## Minimum optical phonon frequency and shear modulus of crystals that contain zirconium

The table lists 10 crystals that contain zirconium. For each crystal it gives the minimum optical phonon frequency and shear modulus. All values were calculated with SevenNet-0 in SevenNet.

```
crystal,structure,min. optical phonon at Γ (cm⁻¹),shear modulus (GPa)
Lu2Zr2O7,Fd-3m,-34.83,83.85
Mg3Zr2O7,Cmc2_1,31.30,69.50
Zr3HfS8,I-42m,43.07,18.53
Zr3HfAlInN2,P3m1,45.36,43.44
Zr6Ga2Pt,P-62m,48.04,7.97
Zr3Ni2RuSi3,P3m1,72.57,24.15
Zr2MoN3,P-3m1,93.61,39.25
ZrCo2,cubic Laves,95.81,44.97
ZrNbSi4,Amm2,101.42,52.83
ZrGeO4,P2_12_12,128.04,69.57
```

The shear modulus and the minimum optical phonon frequency seem unrelated in this set. Negative entries in the phonon table are imaginary frequencies. Such a frequency shows that the crystal is not stable in the given structure.